Computed densities of states near the Fermi level for crystals of space group R-3

Below are 7 crystals of space group R-3 with their densities of states near the Fermi level. We computed them with PBEsol, using SIESTA. Before the calculations, the structures were relaxed with r2SCAN. The mean atomic mass was not computed. It is taken from each formula.

| crystal | DOS within 0.2 eV of the Fermi level (states/eV per atom) | mean atomic mass (u) |
|---|---|---|
| TiFeO3 | 0.39 | 30.3 |
| BaSc2FeO6 | 0.54 | 37.9 |
| CaSc2FeO6 | 0.58 | 28.2 |
| La2CoCuO6 | 0.70 | 49.6 |
| SrSc2FeO6 | 0.57 | 32.9 |
| TaW6 | 0.37 | 183.4 |
| BaY2FeO6 | 0.59 | 46.7 |

We see no clear link between the density of states near the Fermi level and the mean atomic mass here. Replacing one element by the next in its group lowers the density of states near the Fermi level each time (CaSc2FeO6 0.58 states/eV per atom, SrSc2FeO6 0.57 states/eV per atom, BaSc2FeO6 0.54 states/eV per atom).